**Calculated distance to the site's neighbours, change in volume per atom and substitution energy of vanadium-doped crystals**

The table lists the distance to the site's neighbours, change in volume per atom and substitution energy of 7 vanadium-doped crystals, calculated with r2SCAN in the unnamed plane-wave code.

| crystal | crystal structure | defect | mean distance to neighbours (Å) | change in volume (%) | substitution energy (eV) |
|---|---|---|---|---|---|
| TiNb3N4 | Imm2 | V-doped, cell of 32 atoms | 2.1748 | −0.614 | 0.736 |
| CdTe | P3_121 | V-doped, cell of 24 atoms | 2.8978 | −2.901 | 0.480 |
| TiMoN2 | C2/m | V-doped, cell of 32 atoms | 2.0913 | −0.818 | −1.243 |
| TaMoN2 | P-6 | V-doped, cell of 36 atoms | 2.1047 | −0.820 | −1.973 |
| NbIr | P4/mmm | V-doped, cell of 32 atoms | 2.7547 | −0.735 | 0.074 |
| ReO3 | P6_322 | V-doped, +1.5% biaxial strain in the (0001) plane, cell of 24 atoms | 1.8988 | −0.388 | −1.682 |
| ZnCu2SiTe4 | I-42m | V-doped, cell of 32 atoms | 2.6195 | 0.561 | −0.355 |

The highest substitution energy in the table belongs to V-doped TiNb3N4, the lowest substitution energy to V-doped TaMoN2. As a tendency, the distance to the site's neighbours is larger in those crystals whose substitution energy is higher. The tendency does not hold for V-doped TiNb3N4 and V-doped NbIr. Although V-doped TiNb3N4 has a higher substitution energy (0.736 eV, compared with 0.074 eV), its distance to the site's neighbours is smaller: 2.1748 Å against 2.7547 Å. The defects are neutral, and their energies refer to atoms exchanged with the pure elements.